The longitudinal speed of sound and maximum zone-centre phonon frequency without LO shift of crystals of space group Cm

In the table, 9 crystals of space group Cm appear with their longitudinal speed of sound and maximum zone-centre phonon frequency without LO shift. Each value was calculated with SevenNet-0 in SevenNet 0.13.0.

| crystal | longitudinal speed of sound (km/s) | max. phonon at Γ, no LO shift (cm⁻¹) |
|---|---|---|
| Cd7Te4Se2S | 3.04 | 228 |
| NaMn2HO5 | 4.67 | 3572 |
| Al3InSn2O8 | 4.68 | 813 |
| Hg5Te3Se2 | 2.49 | 148 |
| Mg5Se2S3 | 5.49 | 323 |
| Al3Co2Ag | 5.62 | 379 |
| Ga5InSb3As3 | 3.62 | 204 |
| MgZn2CdSe4 | 3.99 | 269 |
| Sc2Ge2Te5 | 3.32 | 179 |

As a rule, though not without exceptions, the crystals with the higher longitudinal speed of sound were also those with the higher maximum zone-centre phonon frequency without LO shift. Comparing Mg5Se2S3 with NaMn2HO5 gave a counterexample. The longitudinal speed of sound of Mg5Se2S3, 5.49 km/s, was higher than that of NaMn2HO5, 4.67 km/s, whereas its maximum zone-centre phonon frequency without LO shift, 323 cm⁻¹, was lower than the 3572 cm⁻¹ found for NaMn2HO5. Of all entries, Al3Co2Ag had the highest longitudinal speed of sound (5.62 km/s) and Hg5Te3Se2 the lowest longitudinal speed of sound (2.49 km/s). Whether all of these crystals can actually be made was not settled by the calculations, and some of them exist only on paper.